# Point defects in crystals that contain tellurium and their calculated maximum atomic spin moment and maximum gap near the Fermi level

The table below lists the maximum atomic spin moment and maximum gap near the Fermi level of 10 point defects in crystals that contain tellurium, all calculated with HSE06 in VASP 6.6.1. We did not relax the structures with the same method: that step had already been done with PBEsol.

| crystal | crystal structure | defect | max. spin moment of an atom (μB) | max. gap near the Fermi level (eV) |
|---|---|---|---|---|
| Mo2TeSeS2 | – | 25% Fe, sheet | 3.0 | 0.2 |
| Cd2TeS | R3m | Cd vacancy (next to 1 S and 3 Te), cell of 27 atoms | 0.3 | 0.5 |
| WTe2 | – | 12.5% Sb, sheet | 0.2 | 0.6 |
| CrGeTe3 | – | Ga-doped, sheet, cell of 30 atoms | 3.3 | 1.0 |
| ZnCd2TeSe2 | Cm | Cd vacancy (site 4 of 4), cell of 35 atoms | 0.2 | 1.3 |
| InTe | – | Sn-doped, sheet, cell of 36 atoms | 0.1 | 1.3 |
| Mg4TeSe3 | Cm | 8.33% Sb, −1.5% biaxial strain in the (001) plane | 0.3 | 1.3 |
| SrGa2Te2Se2 | Cccm | Ga vacancy, cell of 27 atoms | 0.2 | 1.5 |
| MgCdTe2 | P3m1 | Mg vacancy, cell of 35 atoms | 0.2 | 1.8 |
| MnCd4Te5 | I-4 | Te vacancy (next to 4 Cd), cell of 29 atoms | 4.5 | 2.0 |

The maximum gap near the Fermi level ranges from 0.2 eV for Mo2TeSeS2 with 25% Fe up to 2.0 eV for the Te vacancy in MnCd4Te5. We find no clear connection between the maximum atomic spin moment and the maximum gap near the Fermi level of these crystals.